The values in the table are computed ones: the volume per atom and formation energy of 18 crystals that contain silicon, from WC runs in SIESTA. Unlike the other columns, the mean atomic mass needs no calculation. It follows from the formula.

```
crystal     structure  volume per atom (Å³)  mean atomic mass (u)  formation energy (eV/atom)
Zn2SiSnBi4        I-4                32.799                   139                        0.25
SiPb2C            R3m                24.646                   114                        1.13
BaCaSi4          P2/m                23.085                    48                       -0.45
Zr3Nb5Si8          Pm                16.038                    60                       -0.76
Zr3Ta5Si8          Pm                15.890                    88                       -0.66
TiPt4Si3           Pm                15.488                   114                       -0.69
Pt7Si4          P-6m2                15.455                   134                       -0.42
PtSi             Pnma                15.122                   112                       -0.71
NiPdPt2Si2      P-4m2                14.665                   102                       -0.61
Pt2Si            Pnma                14.575                   139                       -0.63
TiTaSi4        P2_1/m                14.423                    57                       -0.50
HfTiMoSi6          P2                14.354                    55                       -0.59
TiSiN2O            Cc                14.144                    24                       -1.87
Si2SnO6            C2                13.349                    30                       -2.19
Si4GeC3         P-43m                12.828                    28                        0.20
Co7Si4          P-6m2                11.080                    48                       -0.41
SiC          wurtzite                10.492                    20                       -0.25
ZnSiO3           C2/m                 9.503                    28                       -2.28
```

Among these crystals, ZnSiO3 has the smallest volume per atom, 9.503 Å³, while Zn2SiSnBi4 has the largest volume per atom, 32.799 Å³. There is a tendency in the table: a larger volume per atom mostly comes with a higher mean atomic mass. Compare BaCaSi4 with Pt2Si. Although BaCaSi4 has a larger volume per atom (23.085 Å³ versus 14.575 Å³), its mean atomic mass is lower (48 u versus 139 u).